A table of substitution energy and gap between filled and empty levels for germanium-doped crystals that contain sulfur

For this exercise we took 14 germanium-doped crystals that contain sulfur and calculated their substitution energy and gap between filled and empty levels with PBEsol, using the unnamed plane-wave code. The results are in the table.

```
crystal    crystal structure                             defect  substitution energy (eV)  gap between filled and empty levels (eV)
BeAg2SnS4                I-4         Ge-doped, cell of 32 atoms                       0.1                                     0.949
FeAg2SnS4               Fmm2         Ge-doped, cell of 32 atoms                       0.2                                     0.052
Ag5PS4Cl2               Amm2         Ge-doped, cell of 48 atoms                       0.4                                     0.000
CdCu2SiS4             Pmn2_1         Ge-doped, cell of 32 atoms                       0.9                                     0.881
MgCu2SiS4             Pmn2_1         Ge-doped, cell of 32 atoms                       0.9                                     1.367
BeAg2SiS4                I-4         Ge-doped, cell of 40 atoms                       1.0                                     1.879
SiS2                   I-42d         Ge-doped, cell of 48 atoms                       1.0                                     2.782
CdAg2SiS4             Pmn2_1         Ge-doped, cell of 32 atoms                       1.0                                     0.915
InBiS3                     –  Ge-doped, sheet, cell of 35 atoms                       1.2                                     0.230
InS                        –  Ge-doped, sheet, cell of 36 atoms                       1.4                                     0.000
CdS                 wurtzite         Ge-doped, cell of 36 atoms                       1.5                                     0.668
Cu2ZnSnS4              I-42m         Ge-doped, cell of 32 atoms                       2.0                                     0.000
CuInS2                 I-42d         Ge-doped, cell of 32 atoms                       2.2                                     0.016
ZnS              zinc blende         Ge-doped, cell of 32 atoms                       2.2                                     1.269
```

It was also useful to average by group. For the 5 crystals that contain silicon, the mean gap between filled and empty levels came to 1.565 eV, compared with 0.354 eV for the remaining crystals. We looked for a trend between the substitution energy and the gap between filled and empty levels and did not find one in this table. All defects were treated as neutral, and their energies were given for atoms exchanged with the pure elements.